# Calculated band gap and mean nearest-neighbour distance for crystals of space group P-6m2

The table below lists the band gap and mean nearest-neighbour distance of 10 crystals of space group P-6m2, all calculated with HSE06 in VASP. One caveat: these calculations say nothing about whether every crystal here can be made, and some are purely hypothetical.

```
crystal    band gap (eV)  mean nearest-neighbour distance (Å)
AlGaAg2O4           2.38                                1.996
Sc2CuAgO4           3.15                                1.997
Mg5ZnO6             4.38                                2.010
Y2CuAgO4            3.44                                2.026
Mg5CdO6             3.27                                2.059
Mg5HgO6             1.10                                2.060
ZnCdO2              1.17                                2.135
TaNbC2              0.00                                2.223
SiGe                1.13                                2.389
Al2SbAs             0.00                                2.691
```

Look at Mg5ZnO6 4.38 eV, Mg5CdO6 3.27 eV, Mg5HgO6 1.10 eV: one element changes down a group, and the band gap decreases every time. As a rule, a larger band gap goes along with a smaller mean nearest-neighbour distance in this table, though it doesn't hold for every pair. Y2CuAgO4 doesn't fit that tendency. Its band gap is larger than that of AlGaAg2O4 (3.44 eV against 2.38 eV), yet its mean nearest-neighbour distance is larger (2.026 Å against 1.996 Å). Taking the 7 crystals that contain oxygen as one group, their mean band gap is 2.70 eV, while the other crystals average 0.38 eV.